Point defects in crystals that contain copper: maximum gap near the Fermi level and maximum atomic spin moment

We ran PBEsol calculations in the unnamed code for 12 point defects in crystals that contain copper. The table shows the resulting maximum gap near the Fermi level and maximum atomic spin moment.

<table>
<tr><th>crystal</th><th>crystal structure</th><th>defect</th><th>max. gap near the Fermi level (eV)</th><th>max. spin moment of an atom (μB)</th></tr>
<tr><td>Al2CuAsSe2</td><td>I-4m2</td><td>Bi-doped, cell of 30 atoms</td><td>0.26</td><td>0.159</td></tr>
<tr><td>In4CuAg3Te8</td><td>P-4</td><td>Zr-doped, cell of 32 atoms</td><td>0.29</td><td>0.433</td></tr>
<tr><td>ZnCu2GeS4</td><td>I-42m</td><td>5% Cl</td><td>0.34</td><td>0.164</td></tr>
<tr><td>ScInCu2O4</td><td>P-3m1</td><td>Cu-on-In antisite, −1% biaxial strain in the (0001) plane, cell of 32 atoms</td><td>0.61</td><td>0.766</td></tr>
<tr><td>Ti2AlCuO6</td><td>R3</td><td>Li interstitial, cell of 41 atoms</td><td>0.87</td><td>0.163</td></tr>
<tr><td>Zn2CuAs2O8</td><td>P-1</td><td>Ge-doped, cell of 26 atoms</td><td>1.11</td><td>0.330</td></tr>
<tr><td>ThRbCuS3</td><td>Cmcm</td><td>H interstitial, cell of 37 atoms</td><td>1.12</td><td>0.328</td></tr>
<tr><td>Na4CuPdF8</td><td>P-1</td><td>F vacancy (site 3 of 4), cell of 27 atoms</td><td>1.33</td><td>0.679</td></tr>
<tr><td>GaCuW2O8</td><td>P2</td><td>W vacancy (6-fold site), cell of 23 atoms</td><td>1.77</td><td>0.389</td></tr>
<tr><td>CuPbAsO4</td><td>P-1</td><td>Cu-on-Pb antisite, cell of 28 atoms</td><td>1.81</td><td>0.407</td></tr>
<tr><td>CuBC4N4</td><td>P-43m</td><td>Pb-doped, cell of 40 atoms</td><td>1.86</td><td>0.158</td></tr>
<tr><td>CuPN2</td><td>I-42d</td><td>Ga-doped, cell of 32 atoms</td><td>1.94</td><td>0.205</td></tr>
</table>

Across the table, the maximum atomic spin moment ranges from 0.158 μB for Pb-doped CuBC4N4 to 0.766 μB for the Cu-on-In antisite in ScInCu2O4. Sorted by maximum gap near the Fermi level, the crystals show no clear pattern in maximum atomic spin moment.